For this exercise we took 14 crystals of two elements and calculated their density of states near the Fermi level, net spin moment per atom and Fermi velocity with WC, using SIESTA. The results are in the table. All structures had been relaxed with PBEsol before we ran the calculations described here.

| crystal | structure | DOS within 0.2 eV of the Fermi level (states/eV per atom) | net moment per atom (μB) | mean Fermi velocity (×10⁵ m/s) |
|---|---|---|---|---|
| MnS | wurtzite | 0.351 | 2.5 | 1.44 |
| Fe3Pd | Immm | 0.760 | 2.1 | 3.47 |
| FeNi | CsCl type | 1.537 | 1.7 | 2.49 |
| FePt | R-3m | 0.767 | 1.6 | 4.41 |
| FePd | R-3m | 0.847 | 1.6 | 3.91 |
| Co3Pd | Imm2 | 0.903 | 1.4 | 3.37 |
| FeNi2 | I4/mmm | 0.775 | 1.3 | 3.83 |
| FeCu | R-3m | 0.831 | 1.2 | 3.88 |
| CrN | rock salt | 1.199 | 1.1 | 2.35 |
| MnMo | Cmmm | 0.965 | 0.7 | 4.32 |
| Ni3Pd | Imm2 | 1.939 | 0.6 | 1.94 |
| Ni3Pd | Pmmm | 1.637 | 0.6 | 2.23 |
| NiPt2 | CdI2 type | 1.557 | 0.4 | 3.37 |
| Ni3Cu | Cmmm | 1.318 | 0.4 | 2.32 |

It was also useful to average by group. For the 6 crystals that contain nickel, the mean net spin moment per atom came to 0.8 μB, compared with 1.5 μB for the remaining crystals. Next we compared the net spin moment per atom with the density of states near the Fermi level. Crystals with a larger net spin moment per atom mostly had a lower density of states near the Fermi level, though not in every case. The trend did not hold for every pair. FeNi had the larger net spin moment per atom (1.7 μB against 1.2 μB), yet its density of states near the Fermi level (1.537 states/eV per atom) was higher than that of FeCu (0.831 states/eV per atom).